Using GPAW and PBE, we calculated the minimum direct gap and mean nearest-neighbour distance of 13 sheets that contain zirconium, and the table that follows lists them for each crystal.

```
crystal     minimum direct gap (eV)  mean nearest-neighbour distance (Å)
ZrSnO4                        3.028                                2.110
ZrHfN2Cl2                     2.268                                2.342
ZrHfBr2N2                     2.166                                2.398
Zr2BrN2Cl                     2.054                                2.375
ZrHfI2N2                      1.988                                2.460
ZrPtSeS3                      1.258                                2.455
Zr2PtSnS8                     1.033                                2.481
Zr2SeS3                       0.892                                2.586
ZrSn2Se5S                     0.706                                2.680
ZrSn3SeS7                     0.641                                2.565
Zr2PtSnSe8                    0.428                                2.612
Zr2TeSe3                      0.395                                2.718
ZrHfTe2Se2                    0.249                                2.758
```

The minimum direct gap is largest for ZrSnO4, at 3.028 eV, and smallest for ZrHfTe2Se2, at 0.249 eV. Crystals with a larger minimum direct gap tend to have a smaller mean nearest-neighbour distance. Not every pair follows the trend. Compare ZrHfBr2N2 and Zr2BrN2Cl: the minimum direct gap is 2.166 eV for ZrHfBr2N2 and 2.054 eV for Zr2BrN2Cl, while the mean nearest-neighbour distance is 2.398 Å and 2.375 Å, so here the mean nearest-neighbour distance is larger for the crystal whose minimum direct gap is larger. Averaged over the 7 crystals that contain selenium, the minimum direct gap comes to 0.653 eV, compared with 2.090 eV for the rest of the table.